**Results for crystals that contain bismuth: Poisson's ratio, volume per atom and Debye temperature**

For 16 crystals that contain bismuth, Poisson's ratio, volume per atom and Debye temperature were calculated with LDA using CP2K 2026.2. The results are given below.

```
crystal	Poisson's ratio	volume per atom (Å³)	elastic Debye temperature (K)
Bi3Sb (Pm)	0.285	33.07	152.8
In2BiAs (I-42d)	0.304	31.77	189.5
GaIn2Bi2P (I-4m2)	0.302	30.38	194.7
BiSe (P2_1/c)	0.337	29.09	137.8
AlGaIn2Bi2As2 (Pmm2)	0.290	28.96	215.6
GaIn3BiAs3 (Amm2)	0.313	28.39	209.4
In2CuBiSe2 (I-4m2)	0.357	27.57	179.6
Al3BiSbAs (P3m1)	0.263	27.05	279.4
Al2GaBiAs2 (P3m1)	0.263	24.96	288.3
GeBi2Se4 (R-3m)	0.353	24.30	177.2
Sc3BBi (Pm-3m)	0.187	19.13	415.6
CsBiO3 (cubic perovskite)	0.212	16.28	374.9
RbBiO3 (cubic perovskite)	0.186	15.31	417.7
TlBiO3 (cubic perovskite)	0.272	15.21	326.7
KBiO3 (cubic perovskite)	0.193	14.83	442.1
ScAlBi2O6 (P-6m2)	0.355	13.42	377.3
```

Where the Debye temperature is higher, the Poisson's ratio is usually lower. The tendency does not hold for ScAlBi2O6 compared with Bi3Sb. With Debye temperature values of 377.3 K and 152.8 K, their Poisson's ratios are 0.355 and 0.285, so the Poisson's ratio of ScAlBi2O6 is higher. CsBiO3 and ScAlBi2O6 are nearly matched in Debye temperature, at 374.9 K and 377.3 K. Their Poisson's ratio values, 0.212 and 0.355, are not.

Known tendency of LDA: slightly small volumes, hence slightly high densities.